# Calculated band gap on the k-point mesh and net spin moment per atom for crystals of four elements

Values of band gap on the k-point mesh and net spin moment per atom for 11 crystals of four elements. They were calculated in VASP with PBE+U. Zero stands for any gap under 0.1 eV.

| crystal | structure | gap on the k-point mesh (eV) | net moment per atom (μB) |
|---|---|---|---|
| Zn2In2Co2O7 | P6_3/mmc | 0.5 | 0.00 |
| V4FeCoO8 | I-4m2 | 1.1 | 0.07 |
| Ga2In2Ni2O9 | Pbam | 0.0 | 0.13 |
| KNa3NiO3 | Cc | 1.7 | 0.25 |
| K2Ta4Co2O13 | C2/m | 2.7 | 0.29 |
| SrMnCuF7 | C2 | 0.8 | 0.30 |
| SrCr2TlF11 | I4/m | 1.8 | 0.40 |
| V4Cr2O9F3 | Amm2 | 0.0 | 0.61 |
| MnTlO2F2 | C2/c | 1.6 | 0.67 |
| Li5Mn5Co2O12 | C2 | 0.7 | 1.08 |
| EuNi2GeSb | P4/nmm | 0.0 | 1.43 |

Sorting by net spin moment per atom does not put the band gap on the k-point mesh in any clear order. Net spin moment per atom ranges from 0.00 μB for Zn2In2Co2O7 to 1.43 μB for EuNi2GeSb. Not every crystal here is known to be makeable. Some are only hypothetical.